The density and mean nearest-neighbour distance of crystals that contain oxygen from calculation

Here we turn to 17 crystals that contain oxygen. Their density and mean nearest-neighbour distance, as listed in the table, come from calculations with HSE06 performed in the unnamed plane-wave code. The column for mean atomic mass stands apart from the others, being derived from the formula rather than calculated.

| crystal | mean atomic mass (u) | density (g/cm³) | mean nearest-neighbour distance (Å) |
|---|---|---|---|
| TiO (P-62m) | 32 | 5.25 | 1.9956 |
| ZrTiO4 (Pmma) | 34 | 4.86 | 2.0039 |
| CaCuO2 (P4/mmm) | 34 | 4.80 | 2.0639 |
| TaNbH2O6 (R3) | 37 | 6.93 | 1.5447 |
| ZrO2 (rutile) | 41 | 5.35 | 2.0989 |
| Na2TaNbO6 (R3) | 42 | 5.81 | 2.0037 |
| K2TaNbO6 (R3m) | 45 | 5.81 | 2.0767 |
| ZrSnO4 (I4_1/a) | 46 | 6.67 | 1.9980 |
| Cu2O (Pn-3m) | 48 | 6.05 | 1.8540 |
| SnO2 (P4_2/nmc) | 50 | 7.34 | 2.0062 |
| Ba2ScRuO6 (Fm-3m) | 52 | 6.43 | 2.1493 |
| ZnCdO2 (Cm) | 52 | 6.25 | 2.0289 |
| CdSbO3 (R3) | 56 | 6.91 | 2.0767 |
| PbTiO3 (P4mm) | 61 | 7.41 | 1.9662 |
| Ba3TiTa2O9 (P-3m1) | 64 | 8.02 | 2.1807 |
| HfO2 (Pca2_1) | 70 | 10.46 | 2.0624 |
| HfO2 (fluorite) | 70 | 10.82 | 2.1894 |

At the upper end of the density values stands HfO2 (fluorite) with 10.82 g/cm³. The lower end is held by CaCuO2, with 4.80 g/cm³. Where the density is higher, the mean atomic mass is usually higher too. A comparison of TaNbH2O6 with Cu2O runs the other way. With 6.93 g/cm³ against 6.05 g/cm³, the density of TaNbH2O6 is higher, while its mean atomic mass, 37 u against 48 u, is lower. Heavier atoms would by themselves make Cu2O denser than TaNbH2O6. The volume per atom, however, is 13.1 Å³ for Cu2O and only 8.9 Å³ for TaNbH2O6, and because density is mass over volume per atom, the larger volume gives Cu2O the lower density. Between TaNbH2O6 and CdSbO3, the density hardly differs (6.93 g/cm³ compared with 6.91 g/cm³), while the mean atomic mass differs markedly (37 u compared with 56 u).